### Results for crystals of space group P4/mmm, density of states near the Fermi level and density

Calculated density of states near the Fermi level and density are given for 12 crystals of space group P4/mmm. The calculations were done with PBE in GPAW.

```
crystal    DOS within 0.2 eV of the Fermi level (states/eV per atom)  density (g/cm³)
RhRe                                                           0.961           16.688
SrCaCu2O4                                                      0.186            5.133
FeSn2                                                          0.658            7.882
PdRu                                                           1.560           11.918
Ba2NbFeO6                                                      0.241            6.265
Al2SbP                                                         0.528            4.220
Ba2CuTeO2                                                      0.401            6.041
Ba2MnNiO6                                                      0.937            6.459
ZrNbN2                                                         0.457            7.753
ZnSnSe2                                                        0.480            6.547
CoNiB2                                                         0.453            7.348
TiNb3Co4                                                       0.871            8.169
```

- Of all entries, the density of states near the Fermi level of PdRu is highest (1.560 states/eV per atom). That of SrCaCu2O4 is lowest (0.186 states/eV per atom).
- On the whole, the density of states near the Fermi level is higher in crystals whose density is higher. The trend is not without exceptions.
- Against this tendency, the density of states near the Fermi level of Ba2NbFeO6 (0.241 states/eV per atom) is lower than that of Al2SbP (0.528 states/eV per atom), although Ba2NbFeO6 has a higher density (6.265 g/cm³ against 4.220 g/cm³).